# Calculated mean nearest-neighbour distance, density of states near the Fermi level and surface energy for films that contain lutetium

Using the unnamed code with PBEsol, we calculated the mean nearest-neighbour distance, density of states near the Fermi level and surface energy for 8 films that contain lutetium. The table shows what came out.

```json
[
  {"crystal": "LaLu(11-20)", "crystal structure": "WC type", "film": "10.6 Å", "mean nearest-neighbour distance (Å)": 3.401, "DOS within 0.2 eV of the Fermi level (states/eV per atom)": 1.7, "surface energy (J/m²)": 0.97},
  {"crystal": "LuZr(010)", "crystal structure": "Cm", "film": "4.9 Å", "mean nearest-neighbour distance (Å)": 3.032, "DOS within 0.2 eV of the Fermi level (states/eV per atom)": 1.6, "surface energy (J/m²)": 1.50},
  {"crystal": "Lu4Zn2CuIr(10-10)", "crystal structure": "R-3m", "film": "6.9 Å", "mean nearest-neighbour distance (Å)": 2.787, "DOS within 0.2 eV of the Fermi level (states/eV per atom)": 0.6, "surface energy (J/m²)": 1.52},
  {"crystal": "ThLuAl6(11-20)", "crystal structure": "P-6m2", "film": "12.6 Å", "mean nearest-neighbour distance (Å)": 2.804, "DOS within 0.2 eV of the Fermi level (states/eV per atom)": 0.5, "surface energy (J/m²)": 1.48},
  {"crystal": "Ba2LuCu3O6(101)", "crystal structure": "P4/mmm", "film": "10.9 Å", "mean nearest-neighbour distance (Å)": 2.019, "DOS within 0.2 eV of the Fermi level (states/eV per atom)": 0.4, "surface energy (J/m²)": 0.95},
  {"crystal": "LuS(001)", "crystal structure": "rock salt", "film": "8.0 Å", "mean nearest-neighbour distance (Å)": 2.572, "DOS within 0.2 eV of the Fermi level (states/eV per atom)": 0.3, "surface energy (J/m²)": 0.65},
  {"crystal": "Lu2AlGaB8(010)", "crystal structure": "Amm2", "film": "13.8 Å", "mean nearest-neighbour distance (Å)": 1.952, "DOS within 0.2 eV of the Fermi level (states/eV per atom)": 0.3, "surface energy (J/m²)": 2.97},
  {"crystal": "LuC2(100)", "crystal structure": "I4/mmm", "film": "3.5 Å", "mean nearest-neighbour distance (Å)": 1.657, "DOS within 0.2 eV of the Fermi level (states/eV per atom)": 0.3, "surface energy (J/m²)": 1.22}
]
```

Sorting by density of states near the Fermi level leaves the surface energy without a clear pattern. The highest surface energy belongs to Lu2AlGaB8(010) (2.97 J/m²). The lowest surface energy belongs to LuS(001) (0.65 J/m²).